The table holds 12 crystals of two elements. It lists their density of states near the Fermi level and Fermi velocity. PySCF was used to compute these with LDA. Before these calculations, the structures had been relaxed with r2SCAN. Mean atomic mass is taken from the formula. It is not part of the computed results.

```
crystal   structure  DOS within 0.2 eV of the Fermi level (states/eV per atom)  mean Fermi velocity (×10⁵ m/s)  mean atomic mass (u)
ZnO       CsCl type                                                        0.3                            1.51                  40.7
NiO       CsCl type                                                        1.1                            2.07                  37.3
CrB2         P6/mmm                                                        0.7                            2.94                  24.5
LaP       NiAs type                                                        0.2                            3.45                  84.9
MnB2         P6/mmm                                                        0.5                            3.46                  25.5
ZnS       rock salt                                                        0.3                            3.80                  48.7
Ta3Cu    Cu3Au type                                                        1.1                            3.92                 151.6
NbN       NiAs type                                                        0.3                            4.13                  53.5
WMo       CsCl type                                                        0.5                            6.35                 139.9
LuAu      CsCl type                                                        0.5                            7.07                 186.0
WMo2      CdI2 type                                                        0.6                            7.59                 125.2
CuAg         P4/nmm                                                        0.3                           10.93                  85.7
```

Crystals with a higher Fermi velocity mostly have a higher mean atomic mass as well. This is a tendency, not a strict rule. CuAg and Ta3Cu go against this tendency. CuAg has the higher Fermi velocity, 10.93 ×10⁵ m/s against 3.92 ×10⁵ m/s. Yet its mean atomic mass is lower, 85.7 u against 151.6 u.

CrB2 and ZnO are also an exception. CrB2 has the higher Fermi velocity, with 2.94 ×10⁵ m/s against 1.51 ×10⁵ m/s. Yet its mean atomic mass is lower, with 24.5 u against 40.7 u. The Fermi velocity ranges from 1.51 ×10⁵ m/s to 10.93 ×10⁵ m/s. The low end is ZnO. The high end is CuAg.